The unnamed code was used with PBEsol for all entries. The table holds formation energy, static permittivity and minimum optical phonon frequency. It covers 6 crystals that contain aluminium.

```
crystal            formation energy (eV/atom)  static relative permittivity  min. optical phonon at Γ (cm⁻¹)
Al5As4P (Imm2)                          -0.46                            11                            74.51
Al2GaB2N5 (R3m)                         -0.89                            11                           112.13
AlCu2BSe4 (I-4)                         -0.35                            11                            65.67
AlGa5N6 (R3)                            -0.73                            10                           143.24
YAlO3 (P6_3/mmc)                        -3.32                            16                           111.74
Al2Ga4AsP5 (Pmm2)                       -0.44                            12                            60.95
```

The minimum optical phonon frequency and the formation energy tend to move in opposite directions. A higher minimum optical phonon frequency usually comes with a lower formation energy. An exception is AlGa5N6 compared with YAlO3. Its minimum optical phonon frequency is higher: 143.24 cm⁻¹ versus 111.74 cm⁻¹. Its formation energy is higher: -0.73 eV/atom versus -3.32 eV/atom. Al2GaB2N5 and YAlO3 are close in minimum optical phonon frequency, with 112.13 cm⁻¹ and 111.74 cm⁻¹. They differ clearly in formation energy. The values are -0.89 eV/atom and -3.32 eV/atom.